Crystals of space group Cmmm: calculated effective hole mass, volume per atom and effective electron mass

The following table reports calculated effective hole mass, volume per atom and effective electron mass for 11 crystals of space group Cmmm, obtained with PBE in VASP. Unlike the other columns, the mean atomic mass does not result from the calculations and is obtained from the formula alone.

| crystal | mean atomic mass (u) | hole mass (mₑ) | volume per atom (Å³) | electron mass (mₑ) |
|---|---|---|---|---|
| Mg5ZnO6 | 24 | 0.852 | 9.69 | 0.3 |
| SnSiO4 | 35 | 1.409 | 10.22 | 0.3 |
| Zr2SiGeO8 | 34 | 1.785 | 11.00 | 0.4 |
| SrCaTi2O6 | 32 | 1.165 | 11.90 | 0.6 |
| YSc6InN8 | 37 | 0.396 | 12.15 | 0.3 |
| TiTeO4 | 40 | 1.986 | 12.53 | 0.4 |
| SrCaHf2O6 | 58 | 1.262 | 13.57 | 0.5 |
| TaBiO4 | 76 | 0.417 | 14.54 | 0.6 |
| Li4BrCl3 | 27 | 0.907 | 18.01 | 0.5 |
| MgZnSe2 | 62 | 0.614 | 26.53 | 0.2 |
| CsPbCl2F | 86 | 0.282 | 32.56 | 0.3 |

In general, the mean atomic mass increases with the volume per atom, so that a larger volume per atom mostly goes along with a higher mean atomic mass. For Li4BrCl3 and YSc6InN8 the trend is reversed: Li4BrCl3 has the larger volume per atom of the two (18.01 Å³ against 12.15 Å³), while its mean atomic mass is lower (27 u against 37 u). Whether all of these crystals can actually be made is not something these calculations can show, and some are known only on paper.